### Crystals of space group Pmmn that contain carbon compared by volume per atom, formation energy and lattice parameter c

This entry collects the volume per atom, formation energy and lattice parameter c of 9 crystals of space group Pmmn that contain carbon. All values come from PET-OMat-S calculations run in UPET 0.3.1.

```
crystal    volume per atom (Å³)  formation energy (eV/atom)  c (Å)
Zr2SiC                     16.2                      -0.688   7.65
Hf2SiC                     15.8                      -0.677   7.63
Nb2SiC                     14.4                      -0.323   7.80
Ti2SiC                     13.3                      -0.597   7.35
ZrHfC2                     12.8                      -0.959   6.61
Zr2CN                      12.6                      -1.417   6.59
ZrHfNbCN2                  11.9                      -1.312   6.45
ZrTiC2                     11.7                      -0.828   6.40
Ti2CN                       9.9                      -1.366   6.08
```

On the whole, the lattice parameter c follows the volume per atom. Where the volume per atom is larger, the lattice parameter c is usually larger too. Compare Zr2SiC with Nb2SiC. The former has the larger volume per atom, 16.2 Å³ against 14.4 Å³, but its lattice parameter c is smaller, 7.65 Å against 7.80 Å. At 7.80 Å, the lattice parameter c of Nb2SiC is the largest listed, whereas that of Ti2CN, at 6.08 Å, is the smallest.